### Band gap and refractive index of crystals of four elements

For 7 crystals of four elements, the band gap and refractive index were calculated with N12 in VASP 6.6.1, and the results are collected below. Before these calculations, the structures were relaxed with r2SCAN, which is not the method used for the values themselves. Unlike the other columns, the mean atomic mass is not calculated but taken from the chemical formula.

\begin{tabular}{lrrrr}
\hline
crystal & structure & mean atomic mass (u) & band gap (eV) & long-wavelength refractive index \\
\hline
Lu2ScAlO6 & C2/m & 52 & 4.0 & 2.075 \\
TaNbIn2O8 & P2 & 53 & 3.4 & 2.216 \\
LaY2Cu3O6 & C2/m & 50 & 2.9 & 2.145 \\
La2YCu3O6 & C2/m & 54 & 2.9 & 2.146 \\
GaPSe2S2 & C2 & 54 & 1.9 & 2.450 \\
InPSe2S2 & C2 & 61 & 1.9 & 2.451 \\
AlPSe2S2 & C2 & 47 & 1.8 & 2.346 \\
\hline
\end{tabular}

Of the crystals in the table, InPSe2S2 has the highest refractive index, at 2.451, while Lu2ScAlO6 has the lowest, at 2.075. Crystals with a higher refractive index tend to have a smaller band gap. Not every pair fits, however. Compared with LaY2Cu3O6, TaNbIn2O8 has the higher refractive index, 2.216 against 2.145, and still its band gap of 3.4 eV is larger than the 2.9 eV of LaY2Cu3O6.